Density and mean nearest-neighbour distance calculated for crystals of space group Cmmm that contain nickel

We calculated the density and mean nearest-neighbour distance of 11 crystals of space group Cmmm that contain nickel with MEAM, using LAMMPS, and collect the results in the table below. The mean atomic mass is determined by the composition and is therefore not an outcome of the calculations.

| crystal | density (g/cm³) | mean nearest-neighbour distance (Å) | mean atomic mass (u) |
|---|---|---|---|
| Ni2Pt | 14.047 | 2.553 | 104.2 |
| Ni3Pt | 12.703 | 2.546 | 92.8 |
| Ni5Pt | 11.638 | 2.517 | 81.4 |
| NiCu | 8.909 | 2.467 | 61.1 |
| FeCoNi6 | 8.719 | 2.486 | 58.4 |
| MnFe2Ni9 | 8.542 | 2.504 | 57.9 |
| MnFe2Ni5 | 8.368 | 2.500 | 57.5 |
| FeNi | 8.258 | 2.511 | 57.3 |
| Fe2Ni | 8.090 | 2.473 | 56.8 |
| Fe5Ni | 7.995 | 2.466 | 56.3 |
| Al3CoNi2 | 5.975 | 2.457 | 42.9 |

The mean nearest-neighbour distance ranges from 2.457 Å for Al3CoNi2 to 2.553 Å for Ni2Pt. For the majority of entries, a crystal whose density is higher than that of another also has a larger mean nearest-neighbour distance. Comparing NiCu and FeNi shows a deviation from this behaviour, since NiCu combines a higher density (8.909 g/cm³ against 8.258 g/cm³) with a mean nearest-neighbour distance that is smaller (2.467 Å against 2.511 Å).